The table lists the net spin moment per atom and work function of 13 films with (001) faces, as calculated at the PBE level with Quantum ESPRESSO.

| crystal | crystal structure | film | net moment per atom (μB) | work function (eV) |
|---|---|---|---|---|
| Fe(001) | bcc | 18.4 Å | 2.4 | 3.9 |
| Fe4Ni(001) | I4/mmm | 7.1 Å | 2.4 | 3.8 |
| Co(001) | fcc | 3.5 Å | 1.8 | 4.6 |
| Co5Ru(001) | P2/m | 6.2 Å | 1.6 | 5.0 |
| TiFe2O5(001) | Cmcm | 10.1 Å | 1.2 | 5.0 |
| MnTe2(001) | Pa-3 | 13.4 Å | 1.1 | 4.7 |
| Ti2Fe(001) | – | 12 Å, Fe at the surface | 0.7 | 4.1 |
| Ni3Pt(001) | C2/c | 5.5 Å | 0.7 | 5.1 |
| CoCu2(001) | I4/mmm | 22.5 Å | 0.6 | 4.6 |
| SrFePbO4(001) | – | 12 Å, Pb at the surface | 0.5 | 3.6 |
| VO2(001) | rutile | 7.1 Å | 0.2 | 4.8 |
| Ni2Cu3(001) | C2/m | 4.0 Å | 0.2 | 4.6 |
| Sr2VO4(001) | I4/mmm | 19.2 Å | 0.1 | 1.9 |

Among the crystals listed, the work function is largest for Ni3Pt(001), at 5.1 eV, and smallest for Sr2VO4(001), at 1.9 eV. No clear relation between the net spin moment per atom and the work function is apparent in this table.